The following data cover 9 crystals that contain oxygen. Their band gaps were calculated with LDA, using VASP. The geometries were taken from an earlier relaxation with PBE. The mean atomic mass is not a calculated result but follows from the formula.

| crystal | mean atomic mass (u) | band gap (eV) |
|---|---|---|
| ZnCuO2 (F-43m) | 40.23 | 0.000 |
| TiMnPb2O6 (P4/mmm) | 61.32 | 0.000 |
| ZrSiGeO6 (P2) | 31.99 | 4.222 |
| Ba4ZnCd3Se4O4 (Pm) | 83.24 | 0.426 |
| Li2Mn3CuO8 (R-3m) | 26.45 | 0.000 |
| Sr2ZrNbO6 (P4/mmm) | 45.54 | 0.000 |
| BaSnO3 (cubic perovskite) | 60.81 | 0.381 |
| WPbO4 (I4_1/amd) | 75.84 | 3.634 |
| Al2O3 (Ia-3) | 20.39 | 5.173 |

Judged from this table, band gap and mean atomic mass are not related in any obvious manner.

The band gaps from LDA should be read as typically smaller than the measured values.